### Calculated elastic constant C13, minimum optical phonon frequency and maximum zone-centre phonon frequency without LO shift of crystals that contain barium

Calculations with PET-MAD-S 1.6 in UPET provided the elastic constant C13, minimum optical phonon frequency and maximum zone-centre phonon frequency without LO shift of the 8 crystals that contain barium listed here.

```
crystal     structure  C13 (GPa)  min. optical phonon at Γ (cm⁻¹)  max. phonon at Γ, no LO shift (cm⁻¹)
BaMgCl2F2        R-3m          7                             -145                                343.55
Ba4CdHgSn2       R-3m         15                               32                                 98.46
BaAu4S6          R-3m         21                               41                                325.87
BaSrCl2F2        R-3m         26                               40                                247.33
BaCaCl2F2        R-3m         27                               32                                282.52
Ba2HF3            R3m         31                               68                                815.35
BaPd2CS          P4mm         37                               38                                408.55
BaHfBiP           R3m         44                               80                                245.58
```

The highest elastic constant C13 belongs to BaHfBiP (44 GPa). The lowest belongs to BaMgCl2F2 (7 GPa). Crystals with a higher elastic constant C13 mostly have a higher minimum optical phonon frequency as well. BaCaCl2F2 does not follow this tendency: its elastic constant C13 is higher than that of BaAu4S6 (27 GPa compared with 21 GPa), yet its minimum optical phonon frequency is lower (32 cm⁻¹ compared with 41 cm⁻¹). The series BaMgCl2F2 7 GPa, BaCaCl2F2 27 GPa, BaSrCl2F2 26 GPa differs in one element only, taken down its group, but the elastic constant C13 shows no consistent direction. A negative frequency in this table stands for an imaginary phonon mode, which shows that the structure as listed is not stable.